This table holds calculated values of the density and volume per atom for 9 crystals of space group P-3m1. The calculations were done in VASP at the PBEsol level.

```
crystal     density (g/cm³)  volume per atom (Å³)
Ti4Al2CN              4.251                  13.3
Ti6C5N                5.099                   9.8
MgZnO2                5.291                   9.5
LaYO3                 6.272                  14.6
Ca2Zn5Ni5             6.598                  14.7
Ba3Ta2SnO9            7.490                  15.3
YGaIn4N6              7.867                  12.3
Ti2W2SiC3             9.687                  11.3
Cu2Rh                10.380                  12.3
```

The highest density in the table belongs to Cu2Rh (10.380 g/cm³). The lowest density belongs to Ti4Al2CN (4.251 g/cm³). For this set of crystals, the density and the volume per atom vary without any clear link between them. The density of a crystal is its mean atomic mass divided by its volume per atom. With the mass in u and the volume in Å³, multiplying by 1.6605 gives the density in g/cm³. The 3 crystals that contain nitrogen have a mean density of 5.739 g/cm³, while the others have a mean of 7.620 g/cm³.